Here you will find calculated values of the maximum zone-centre phonon frequency without LO shift and formation energy for 16 crystals that contain manganese. The calculations were done with PET-OMat-S in UPET. The column with the mean atomic mass is derived from the formula of each crystal rather than calculated.

<table>
<tr><th>crystal</th><th>structure</th><th>mean atomic mass (u)</th><th>max. phonon at Γ, no LO shift (cm⁻¹)</th><th>formation energy (eV/atom)</th></tr>
<tr><td>MnFe3Pt4</td><td>I4/mmm</td><td>125</td><td>239.28</td><td>-0.25</td></tr>
<tr><td>MnFe2Pt3</td><td>P2/m</td><td>125</td><td>236.94</td><td>-0.27</td></tr>
<tr><td>MnAuSb</td><td>half-Heusler</td><td>125</td><td>130.74</td><td>0.02</td></tr>
<tr><td>Mn3PtRu2Sb3</td><td>P3m1</td><td>103</td><td>200.81</td><td>-0.09</td></tr>
<tr><td>Mn2CoAuSb2</td><td>R3m</td><td>102</td><td>239.81</td><td>-0.07</td></tr>
<tr><td>MnCuAgSiTe4</td><td>I-4</td><td>96</td><td>321.32</td><td>-0.09</td></tr>
<tr><td>MnFeNi4Pt2</td><td>P-4m2</td><td>92</td><td>248.48</td><td>-0.21</td></tr>
<tr><td>MnNi4Pd2Pt</td><td>P4mm</td><td>87</td><td>253.30</td><td>-0.08</td></tr>
<tr><td>MnRu3Ge4</td><td>R3</td><td>81</td><td>287.47</td><td>-0.22</td></tr>
<tr><td>Mn2ZnPd</td><td>P4/mmm</td><td>70</td><td>225.41</td><td>-0.07</td></tr>
<tr><td>Mn6InSn</td><td>P-6m2</td><td>70</td><td>258.15</td><td>0.15</td></tr>
<tr><td>Mn3Ni2Pd</td><td>P2/m</td><td>65</td><td>263.13</td><td>-0.08</td></tr>
<tr><td>Mn5FeGe2</td><td>Amm2</td><td>59</td><td>287.85</td><td>-0.09</td></tr>
<tr><td>Mn4FeCo3</td><td>P4/mmm</td><td>57</td><td>301.89</td><td>-0.02</td></tr>
<tr><td>Mn4Al3</td><td>I4/mmm</td><td>43</td><td>400.82</td><td>-0.24</td></tr>
<tr><td>MnN</td><td>zinc blende</td><td>34</td><td>550.80</td><td>-0.40</td></tr>
</table>

MnN has the highest maximum zone-centre phonon frequency without LO shift in this set, 550.80 cm⁻¹, while MnAuSb has the lowest, 130.74 cm⁻¹. There is a tendency, with some exceptions, for the maximum zone-centre phonon frequency without LO shift to be lower in crystals where the mean atomic mass is higher. Not every pair follows the trend. MnCuAgSiTe4, whose mean atomic mass is higher than that of Mn2ZnPd (96 u versus 70 u), has a maximum zone-centre phonon frequency without LO shift of 321.32 cm⁻¹, which is higher than the 225.41 cm⁻¹ found for Mn2ZnPd. The mean maximum zone-centre phonon frequency without LO shift is 190.45 cm⁻¹ for the 3 crystals that contain antimony and 298.06 cm⁻¹ for all the others.